This table contains 7 single layers that contain tellurium together with their ionisation energy, effective electron mass, electron affinity and minimum direct gap. None of the values were taken from elsewhere, since I calculated all of them with rev-vdW-DF2 in Quantum ESPRESSO.

| crystal | ionisation energy (eV) | electron mass (mₑ) | electron affinity (eV) | minimum direct gap (eV) |
|---|---|---|---|---|
| WTe2 | 4.9 | 0.3 | 3.8 | 1.1 |
| Sn2BiSb3Te8 | 5.2 | 0.1 | 4.5 | 0.9 |
| Bi3SbTe6 | 5.4 | 0.1 | 4.5 | 1.1 |
| Pb2TeSe | 4.6 | 0.2 | 3.7 | 0.9 |
| CdPTe3 | 5.3 | 0.1 | 4.6 | 0.7 |
| HgPbTe2 | 5.4 | 0.1 | 4.9 | 0.5 |
| InSiTe3 | 5.4 | 0.3 | 4.6 | 0.8 |

Crystals with a larger electron affinity mostly have a higher ionisation energy as well, though this is a tendency and not a strict rule. I noticed at least one case that does not fit. With 4.6 eV, the electron affinity of CdPTe3 is larger than the 4.5 eV of Bi3SbTe6, but the ionisation energy of CdPTe3 is lower, at 5.3 eV against 5.4 eV. Of all the crystals in the table, HgPbTe2 has the largest electron affinity (4.9 eV) and Pb2TeSe the smallest (3.7 eV).